The table lists lattice parameter a, maximum zone-centre phonon frequency without LO shift and minimum optical phonon frequency for 6 crystals of space group P4/mmm that contain hydrogen, all calculated with PET-OMat-S in UPET.

\begin{tabular}{lrrr}
\hline
crystal & a (Å) & max. phonon at Γ, no LO shift (cm⁻¹) & min. optical phonon at Γ (cm⁻¹) \\
\hline
K2FeAuH6 & 3.63 & 1598.2 & 52 \\
K2FeAgH6 & 3.66 & 1577.9 & 67 \\
K2LiFeH6 & 3.66 & 1649.8 & 114 \\
SrLi2CdH6 & 3.67 & 1512.8 & -174 \\
SrCaLi2H6 & 3.71 & 1306.9 & 89 \\
SrLi2PbH6 & 3.79 & 1121.9 & -206 \\
\hline
\end{tabular}

Of all entries, SrLi2PbH6 shows the largest lattice parameter a (3.79 Å) and K2FeAuH6 the smallest (3.63 Å). Most crystals with a larger lattice parameter a have a lower maximum zone-centre phonon frequency without LO shift, but the trend is not strict. K2LiFeH6 goes against this: its lattice parameter a is larger than that of K2FeAuH6 (3.66 Å against 3.63 Å), yet its maximum zone-centre phonon frequency without LO shift of 1649.8 cm⁻¹ is higher than the 1598.2 cm⁻¹ of K2FeAuH6. Negative values in the phonon table stand for imaginary frequencies. These show that the structure is not stable in this form. Bear in mind that some of these crystals exist only on paper. Calculations like these do not show whether they can be made.